# Films with (110) faces compared by surface energy and mean nearest-neighbour distance

Below you'll find surface energy and mean nearest-neighbour distance for 10 films with (110) faces. These are calculated values (CHGNet 0.3.0, run in the chgnet package).

```
crystal         crystal structure    film  surface energy (J/m²)  mean nearest-neighbour distance (Å)
Co(110)                       fcc  15.0 Å                   1.70                                2.420
HfO2(110)                I4_1/amd   4.2 Å                   1.66                                1.962
Al2CoIr(110)               P4/mmm   6.2 Å                   1.17                                2.509
Cu(110)                       fcc   5.0 Å                   1.16                                2.491
ZnBeO2(110)                 I-42d   9.0 Å                   0.80                                1.701
AuPd(110)                  P4/mmm  10.0 Å                   0.77                                2.801
InN(110)              zinc blende   7.1 Å                   0.72                                2.124
GaP(110)              zinc blende  11.7 Å                   0.41                                2.353
Sn(110)                       fcc   8.4 Å                   0.23                                3.181
Cs2GaAgF6(110)              Fm-3m   6.4 Å                   0.21                                2.143
```

Comparing the surface energy with the mean nearest-neighbour distance across the table, there is no clear pattern. At the top end for surface energy is Co(110) with 1.70 J/m². At the bottom is Cs2GaAgF6(110) with 0.21 J/m².